Table of defect formation energy, maximum gap near the Fermi level and outward shift of the neighbours for point defects in crystals that contain germanium

Using the unnamed code at the PBEsol level, we calculated the defect formation energy, maximum gap near the Fermi level and outward shift of the neighbours of 8 point defects in crystals that contain germanium. The results are tabulated below.

| crystal | crystal structure | defect | defect formation energy (eV) | max. gap near the Fermi level (eV) | mean outward shift of neighbours (Å) |
|---|---|---|---|---|---|
| K2Ge2Pb2O7 | P-3 | O vacancy (2-fold site), cell of 25 atoms | 3.388 | 2.822 | -0.47 |
| Si3GeO8 | C2 | O vacancy (site 3 of 4), cell of 23 atoms | 5.101 | 4.544 | -0.30 |
| Si6GeSnO16 | C2 | O vacancy (site 3 of 8), cell of 23 atoms | 3.751 | 3.719 | -0.27 |
| In2SiGeO7 | Cm | O vacancy (site 2 of 5), cell of 32 atoms | 3.439 | 2.183 | -0.17 |
| SiGe3O8 | C2 | Si-on-Ge antisite (site 1 of 2), cell of 24 atoms | -3.495 | 4.006 | -0.12 |
| SiGe4SnN8 | I-4 | N vacancy (next to 2 Ge and 1 Si), cell of 27 atoms | 3.135 | 0.888 | -0.03 |
| Ge3Sn3Te5S | P1 | Ge vacancy (next to 2 S and 4 Te), cell of 23 atoms | 0.302 | 0.246 | 0.06 |
| ZrHfGe2O8 | I-4 | Zr-on-Ge antisite (site 1 of 2), cell of 24 atoms | -4.614 | 4.142 | 0.18 |

Of the crystals listed, the Zr-on-Ge antisite in ZrHfGe2O8 has the largest outward shift of the neighbours (0.18 Å) and the O vacancy in K2Ge2Pb2O7 the smallest (-0.47 Å). Crystals with a higher defect formation energy generally have a smaller outward shift of the neighbours, although the trend is not without exceptions. The tendency does not hold for the O vacancy in Si6GeSnO16 and the O vacancy in K2Ge2Pb2O7. The defect formation energy is 3.751 eV for the O vacancy in Si6GeSnO16 and 3.388 eV for the O vacancy in K2Ge2Pb2O7, while the outward shift of the neighbours is -0.27 Å and -0.47 Å respectively, so the outward shift of the neighbours of the O vacancy in Si6GeSnO16 is larger. Although the defect formation energy of the O vacancy in K2Ge2Pb2O7 (3.388 eV) is close to that of the O vacancy in In2SiGeO7 (3.439 eV), their outward shift of the neighbours differs markedly: -0.47 Å against -0.17 Å. The energies below are for neutral defects, taking the pure elements as the source and sink of the exchanged atoms.